This page collects 17 crystals of space group P4mm together with their shear modulus and elastic constant C44, which we calculated with PBEsol using VASP.

<table>
<tr><th>crystal</th><th>shear modulus (GPa)</th><th>C44 (GPa)</th></tr>
<tr><td>K2Mg2SbP</td><td>18.05</td><td>13.3</td></tr>
<tr><td>Na2Mg2SbP</td><td>19.51</td><td>15.1</td></tr>
<tr><td>Li2Cu2TeSe</td><td>20.67</td><td>20.1</td></tr>
<tr><td>RbNbO3</td><td>30.82</td><td>33.6</td></tr>
<tr><td>CsNbO3</td><td>31.11</td><td>26.9</td></tr>
<tr><td>Zn2Ni2SbAs</td><td>47.91</td><td>57.5</td></tr>
<tr><td>YPd3Ge</td><td>48.39</td><td>43.7</td></tr>
<tr><td>CaTaNO2</td><td>61.35</td><td>59.7</td></tr>
<tr><td>Ti2CuAg</td><td>61.87</td><td>92.4</td></tr>
<tr><td>TiTaCuRu</td><td>73.91</td><td>74.1</td></tr>
<tr><td>SrTaNO2</td><td>91.39</td><td>90.8</td></tr>
<tr><td>NbAlRhRu</td><td>93.32</td><td>111.7</td></tr>
<tr><td>Ba2TiSnO6</td><td>94.49</td><td>99.7</td></tr>
<tr><td>BaTaNO2</td><td>98.40</td><td>105.0</td></tr>
<tr><td>MnAl2Mo3</td><td>98.88</td><td>94.1</td></tr>
<tr><td>YScIn2N4</td><td>109.45</td><td>119.8</td></tr>
<tr><td>CuPtIrRu</td><td>147.74</td><td>155.6</td></tr>
</table>

The shear modulus and the elastic constant C44 broadly move together here, with a higher shear modulus typically paired with a higher elastic constant C44. The tendency does not hold for MnAl2Mo3 and NbAlRhRu. Although the shear modulus of MnAl2Mo3 is higher (98.88 GPa against 93.32 GPa), its elastic constant C44 is lower than that of NbAlRhRu (94.1 GPa against 111.7 GPa). Averaged over the 3 crystals that contain antimony, the elastic constant C44 is 28.6 GPa, compared with 80.5 GPa for the rest.

Whether all of these crystals can be made is not something these calculations can answer, and some of them exist only on paper.